**Calculated values of minimum optical phonon frequency, lattice parameter a, density and maximum zone-centre phonon frequency without LO shift for crystals of the ReO3 type**

The following table gives calculated values of the minimum optical phonon frequency, lattice parameter a, density and maximum zone-centre phonon frequency without LO shift for 6 crystals of the ReO3 type. All calculations were carried out with MACE-MPA-0 in MACE 0.3.16.

| crystal | min. optical phonon at Γ (cm⁻¹) | a (Å) | density (g/cm³) | max. phonon at Γ, no LO shift (cm⁻¹) |
|---|---|---|---|---|
| ReO3 | 230 | 3.79 | 7.141 | 697 |
| Cu3N | 89 | 3.82 | 6.116 | 588 |
| WO3 | -100 | 3.86 | 6.687 | 576 |
| Li3N | 224 | 3.88 | 0.991 | 663 |
| Na3N | 101 | 4.76 | 1.281 | 373 |
| Ag3P | -68 | 4.81 | 5.285 | 335 |

Where the minimum optical phonon frequency was higher, the maximum zone-centre phonon frequency without LO shift was mostly higher too. An exception was found in Na3N and Cu3N. Although the minimum optical phonon frequency was higher for Na3N (101 cm⁻¹) than for Cu3N (89 cm⁻¹), the maximum zone-centre phonon frequency without LO shift of Na3N was lower: 373 cm⁻¹ against 588 cm⁻¹. For the 3 crystals that contain nitrogen, the mean minimum optical phonon frequency was 138 cm⁻¹. For the rest of the table it was 21 cm⁻¹. The values of the minimum optical phonon frequency spanned the range between WO3, with -100 cm⁻¹, and ReO3, with 230 cm⁻¹. The phonon frequencies were listed with imaginary modes given as negative numbers. Any such mode meant that the structure, as built, was not stable.